## Computed values of density, formation energy and mean nearest-neighbour distance for crystals of four elements

Calculations with PBE in SIESTA were carried out for 10 crystals of four elements. The table gives the resulting density, formation energy and mean nearest-neighbour distance.

```json
[
  {"crystal": "WMo2Si5Ge", "structure": "Cm", "density (g/cm³)": 7.743, "formation energy (eV/atom)": -0.356, "mean nearest-neighbour distance (Å)": 2.6228},
  {"crystal": "MgGaTe2I", "structure": "P2/m", "density (g/cm³)": 4.764, "formation energy (eV/atom)": -0.466, "mean nearest-neighbour distance (Å)": 2.8586},
  {"crystal": "MgCu2SiSe4", "structure": "Pmn2_1", "density (g/cm³)": 4.488, "formation energy (eV/atom)": -0.479, "mean nearest-neighbour distance (Å)": 2.3938},
  {"crystal": "CaIn2SbP", "structure": "P6_3mc", "density (g/cm³)": 4.770, "formation energy (eV/atom)": -0.491, "mean nearest-neighbour distance (Å)": 2.8343},
  {"crystal": "Ti3Pd2PtGe3", "structure": "Amm2", "density (g/cm³)": 8.845, "formation energy (eV/atom)": -0.691, "mean nearest-neighbour distance (Å)": 2.5868},
  {"crystal": "Zr4CoNi3Si4", "structure": "Pm", "density (g/cm³)": 6.541, "formation energy (eV/atom)": -0.908, "mean nearest-neighbour distance (Å)": 2.4842},
  {"crystal": "Ti2WCN2", "structure": "Imm2", "density (g/cm³)": 8.801, "formation energy (eV/atom)": -1.157, "mean nearest-neighbour distance (Å)": 2.1173},
  {"crystal": "La2Cu2PbO6", "structure": "I4/mmm", "density (g/cm³)": 7.653, "formation energy (eV/atom)": -1.950, "mean nearest-neighbour distance (Å)": 2.1503},
  {"crystal": "HfTi2Pb3O9", "structure": "Pm", "density (g/cm³)": 8.436, "formation energy (eV/atom)": -2.527, "mean nearest-neighbour distance (Å)": 2.0444},
  {"crystal": "Na2TaNbO6", "structure": "R-3", "density (g/cm³)": 5.648, "formation energy (eV/atom)": -2.645, "mean nearest-neighbour distance (Å)": 2.0869}
]
```

MgGaTe2I shows the largest mean nearest-neighbour distance, 2.8586 Å, whereas HfTi2Pb3O9 shows the smallest, 2.0444 Å. There is a general tendency for the formation energy to be higher in crystals whose mean nearest-neighbour distance is larger.

Comparing Ti3Pd2PtGe3 with MgCu2SiSe4 gives a counterexample. The mean nearest-neighbour distance is larger for Ti3Pd2PtGe3 (2.5868 Å against 2.3938 Å), while the formation energy is lower (-0.691 eV/atom against -0.479 eV/atom). Ti2WCN2 and Na2TaNbO6 have nearly the same mean nearest-neighbour distance (2.1173 Å and 2.0869 Å) but clearly different values of the formation energy (-1.157 eV/atom and -2.645 eV/atom). With PBE, the calculated volumes are usually somewhat larger than measured, and the densities therefore somewhat smaller.